### The shear modulus, bulk modulus and lattice parameter a of crystals of space group P31m that contain selenium

Using UPET 0.3.1 with PET-MAD-S 1.6+D3(BJ), the shear modulus, bulk modulus and lattice parameter a were calculated for 7 crystals of space group P31m that contain selenium, and the results are gathered in the table.

```
crystal	shear modulus (GPa)	bulk modulus (GPa)	a (Å)
Ge2SnSe3S3	19	41.93	6.2100
GeSn2Se3S3	19	36.44	6.3490
Al4Te2SeS	15	23.64	6.7103
Ga12Te9SeS2	18	27.84	6.8714
Ga12Te9Se2S	18	27.70	6.8924
Al2GaIn9Te3Se9	16	27.91	6.9592
Zn2Cd2TeSe2S	19	54.37	7.2012
```

No obvious connection between the shear modulus and the lattice parameter a emerges from these values. Of all entries, Zn2Cd2TeSe2S shows the largest lattice parameter a, 7.2012 Å, and Ge2SnSe3S3 the smallest, 6.2100 Å.